The table below lists distance to the site's neighbours and change in volume per atom for 10 point defects in crystals that contain aluminium. All values were calculated with PET-OMat-S in UPET.

| crystal | crystal structure | defect | mean distance to neighbours (Å) | change in volume (%) |
|---|---|---|---|---|
| AlCu | WC type | Li-doped, cell of 36 atoms | 2.696 | 0.4 |
| Al2Ga3As2P3 | Cm | Sn-doped, cell of 30 atoms | 2.569 | 1.8 |
| Al2CdS4 | spinel | Bi-doped, cell of 28 atoms | 2.654 | 2.5 |
| ScAl5N6 | R32 | 16.7% C | 2.072 | 2.6 |
| BaTaAlPbO6 | F-43m | N-doped, cell of 30 atoms | 1.976 | 0.4 |
| Al6CoRh3Ru2 | Pmmm | 8.33% Fe | 2.557 | -0.4 |
| AlGa3P4 | P3m1 | 8.33% Si | 2.312 | -0.8 |
| Al2Ga4As3N3 | P3m1 | Zn-doped, cell of 36 atoms | 2.215 | -0.8 |
| Al2GaN3 | P6_3mc | 16.7% C | 2.010 | 2.1 |
| VMn2Al | Heusler | Zn-doped, cell of 32 atoms | 2.524 | 0.2 |

Li-doped AlCu shows the largest distance to the site's neighbours in the table, at 2.696 Å, while N-doped BaTaAlPbO6 shows the smallest, at 1.976 Å. Across these crystals, the change in volume per atom gives little guide to the distance to the site's neighbours. The 3 crystals that contain nitrogen have a mean distance to the site's neighbours of 2.099 Å, compared with 2.470 Å for the rest.